Results for films with (001) faces: surface energy and mean nearest-neighbour distance

We calculated the surface energy and mean nearest-neighbour distance of 9 films with (001) faces with PET-OMat-S, using UPET. The values are collected below.

\begin{tabular}{lrrrr}
\hline
crystal & crystal structure & film & surface energy (J/m²) & mean nearest-neighbour distance (Å) \\
\hline
Ru(001) & fcc & 13.2 Å & 2.97 & 2.6258 \\
VO2(001) & P4\_2/mnm & 4.2 Å & 1.67 & 1.8246 \\
Ni3Pd2(001) & Immm & 19.9 Å & 1.60 & 2.4938 \\
Pd(001) & fcc & 5.8 Å & 1.49 & 2.7679 \\
NiGe(001) & Pnma & 8.6 Å & 1.24 & 2.3669 \\
BaSi2(001) & P4\_332 & 5.0 Å & 0.53 & 2.6712 \\
LuBi(001) & rock salt & 9.2 Å & 0.46 & 3.0662 \\
In(001) & bcc & 5.7 Å & 0.41 & 3.2885 \\
PbTe(001) & rock salt & 19.3 Å & 0.11 & 3.1149 \\
\hline
\end{tabular}

Sorting by mean nearest-neighbour distance roughly reverses the order by surface energy: a larger mean nearest-neighbour distance mostly goes with a lower surface energy. Ru(001) and NiGe(001) break the pattern. Ru(001) has the larger mean nearest-neighbour distance, 2.6258 Å to 2.3669 Å, but its surface energy is higher, 2.97 J/m² to 1.24 J/m². Across the table the mean nearest-neighbour distance ranges from 1.8246 Å for VO2(001) to 3.2885 Å for In(001).